**Minimum direct gaps of crystals that contain arsenic**

For 14 crystals that contain arsenic, the table reports the minimum direct gaps. These are calculated values: the unnamed code was used with HSE03 throughout. The crystal structures had been relaxed with PBE before these calculations were made. Please keep in mind that the mean atomic mass follows from the formula alone and did not come out of the calculations.

```
crystal        structure  mean atomic mass (u)  minimum direct gap (eV)
BAsO4                I-4                    25                     6.60
Mg4As2O9             P-3                    26                     2.71
AlAsO4               I-4                    28                     6.01
ScAsO4               I-4                    31                     6.09
Al2Ga2AsP3          Amm2                    45                     2.04
AlGa2AsP2           P3m1                    51                     1.88
Ga5As2P3             R3m                    59                     1.58
Al2SbAs              R3m                    63                     0.91
Ga3As2P             Imm2                    65                     1.30
AlIn2AsP2           P3m1                    66                     1.10
ZrCoAs      half-Heusler                    75                     2.56
Al2In3As5            R3m                    77                     0.74
In2AsP               R3m                    84                     0.42
SrCd2As2           P-3m1                    92                     0.67
```

The largest minimum direct gap in the table belongs to BAsO4, at 6.60 eV. The smallest belongs to In2AsP, at 0.42 eV. As a general tendency, the mean atomic mass is lower where the minimum direct gap is larger. Compare ZrCoAs with Ga5As2P3. Although ZrCoAs has the larger minimum direct gap (2.56 eV, against 1.58 eV for Ga5As2P3), its mean atomic mass of 75 u is higher than the 59 u of Ga5As2P3. ScAsO4 and Mg4As2O9 also go against the tendency. Of the two, ScAsO4 has the larger minimum direct gap (6.09 eV versus 2.71 eV), and still its mean atomic mass is higher, with 31 u for ScAsO4 against 26 u for Mg4As2O9. Among the crystals, 4 contain oxygen. Their mean minimum direct gap is 5.35 eV, compared with 1.32 eV for the others.